## A table of point defects in crystals that contain silicon and their maximum gap near the Fermi level and maximum atomic spin moment

This table covers 10 point defects in crystals that contain silicon. Its columns show the maximum gap near the Fermi level and maximum atomic spin moment. Each value is the result of a calculation with revPBE, done in SIESTA. The structures themselves were not relaxed here. That was done before, with PBEsol.

```
crystal     crystal structure                                      defect  max. gap near the Fermi level (eV)  max. spin moment of an atom (μB)
Hf2SiGeO8                 I-4                  Nb-doped, cell of 24 atoms                                 2.9                             0.796
Si2GeN4                    Pm                   C-doped, cell of 28 atoms                                 1.9                             0.698
Si2SnO6                    C2                   N-doped, cell of 36 atoms                                 2.4                             0.651
Si3N4                  P6_3/m                   C-doped, cell of 28 atoms                                 2.5                             0.544
Ca3SiO5                   R3m  Ca vacancy (site 1 of 3), cell of 26 atoms                                 3.8                             0.509
SiO2                 P4_12_12           Cu interstitial, cell of 25 atoms                                 1.2                             0.480
Si5GeN8                   I-4  N vacancy (next to 3 Si), cell of 27 atoms                                 1.1                             0.292
Si2N2O                 Cmc2_1                  Cl-doped, cell of 30 atoms                                 3.6                             0.260
SiGe2Sn3N8                 Pm                  In-doped, cell of 28 atoms                                 1.0                             0.241
Mg2SiGeO6                  R3         Mg-on-Ge antisite, cell of 40 atoms                                 4.6                             0.178
```

At the top for maximum gap near the Fermi level stands the Mg-on-Ge antisite in Mg2SiGeO6, with 4.6 eV. At the bottom stands In-doped SiGe2Sn3N8, with 1.0 eV. Does the maximum atomic spin moment follow the maximum gap near the Fermi level here? Not in any clear way. The 6 crystals that contain oxygen have a mean maximum gap near the Fermi level of 3.1 eV. The others average 1.6 eV.